# Band gaps for a set of crystals that contain tantalum

For 12 crystals that contain tantalum, the band gaps below were computed with HSE03 using VASP. Each structure was first relaxed with PBE. The mean atomic mass is not a calculated result but follows from the formula.

```
crystal     structure  mean atomic mass (u)  band gap (eV)
TaNbSe8          P422                    91          0.000
NaLiTa2O6          R3                    49          4.499
Ta4AgBiO12        P-1                    68          3.672
Li2TaNbO6          R3                    38          5.354
TaNbO5           Cmcm                    51          2.347
Ta7WCN5          Amm2                   109          0.000
Ba2TaCoO6      P4/mmm                    61          0.000
TaNbO5             Cm                    51          3.253
TaNbP2             Pc                    84          0.000
TaNbP2O10        P4mm                    35          4.495
LiTaO3            R-3                    47          5.649
TaFePb2O6       Fm-3m                    75          2.506
```

Averaged over the 9 crystals that contain oxygen, the band gap is 3.531 eV, against 0.000 eV for the remainder. Crystals with a higher mean atomic mass mostly have a smaller band gap. The trend fails for Ta4AgBiO12 against TaNbO5 (Cmcm). With the higher mean atomic mass (68 u against 51 u), Ta4AgBiO12 has the larger band gap (3.672 eV against 2.347 eV).